The following table lists 11 crystals of space group P4/nmm together with their refractive index and lattice parameter a, values that were obtained from PBE calculations carried out in VASP.

| crystal | long-wavelength refractive index | a (Å) |
|---|---|---|
| LuClO | 1.92 | 3.74 |
| LaOF | 1.90 | 4.09 |
| BaHBr | 1.97 | 4.56 |
| LiLaSO | 2.27 | 4.02 |
| LaAgSO | 2.64 | 4.09 |
| CsNaSe | 2.02 | 5.03 |
| PbIF | 2.26 | 4.22 |
| ScClO | 1.98 | 3.57 |
| CsNaTe | 2.08 | 5.45 |
| YClO | 2.06 | 3.91 |
| BaO | 2.12 | 4.71 |

The highest refractive index in the table is found for LaAgSO, namely 2.64, and the lowest for LaOF, namely 1.90. No clear relation between the lattice parameter a and the refractive index emerges from these results. Averaging the refractive index separately gives 2.27 for the 3 crystals that contain lanthanum and 2.05 for the rest of the table.